# Films with (001) faces: ionisation energy, electron affinity and band gap

This section reports calculated values of the ionisation energy, electron affinity and band gap for 7 films with (001) faces. All calculations were carried out in VASP at the HSE03 level. The crystal structures had been relaxed with r2SCAN beforehand.

| crystal | crystal structure | film | ionisation energy (eV) | electron affinity (eV) | band gap (eV) |
|---|---|---|---|---|---|
| YbTe(001) | rock salt | 6.2 Å | 5.331 | 2.83 | 2.50 |
| Si(001) | Ia-3 | 10.0 Å, H-capped | 4.540 | 3.73 | 0.81 |
| InAs(001) | Pa-3 | 3.8 Å | 5.631 | 3.44 | 2.19 |
| AlSiP3(001) | Pnma | 6.1 Å | 5.442 | 3.77 | 1.68 |
| NbInO4(001) | P2/c | 10.3 Å | 7.650 | 3.77 | 3.88 |
| BiVO4(001) | I4_1/a | 11.6 Å | 7.893 | 4.78 | 3.11 |
| GaAs(001) | Pa-3 | 10.6 Å | 5.037 | 3.98 | 1.06 |

As a rule, though not without exceptions, a larger band gap is accompanied by a higher ionisation energy. A counterexample is provided by YbTe(001) and InAs(001). The former has the larger band gap, 2.50 eV as opposed to 2.19 eV, but the lower ionisation energy, 5.331 eV as opposed to 5.631 eV. The crystals NbInO4(001) and Si(001) mark the two ends of the range in band gap, with 3.88 eV and 0.81 eV, respectively.